The table below lists the band gaps of 7 crystals that contain hydrogen, calculated with HSE06 in the unnamed code. For the structure relaxation, r2SCAN+rVV10 was used, which is not the method behind the values shown here. The column with the mean atomic mass was not calculated in the simulations but taken from the formula of each crystal.

```
crystal  mean atomic mass (u)  band gap (eV)
PbHCl2                     70          1.391
ZnPb2H6                    54          1.469
SnHCl2                     48          4.360
SiHCl2                     25          5.784
ZnGe2H6                    24          3.302
HCCl2                      21          6.707
ZnH6C2                     11          5.475
```

On the whole, the mean atomic mass falls as the band gap rises: where the band gap is larger, the mean atomic mass is mostly lower. One exception is SnHCl2, whose band gap of 4.360 eV is larger than the 3.302 eV of ZnGe2H6, whilst its mean atomic mass, 48 u, is higher than 24 u. The largest band gap in the table belongs to HCCl2 and the smallest band gap to PbHCl2.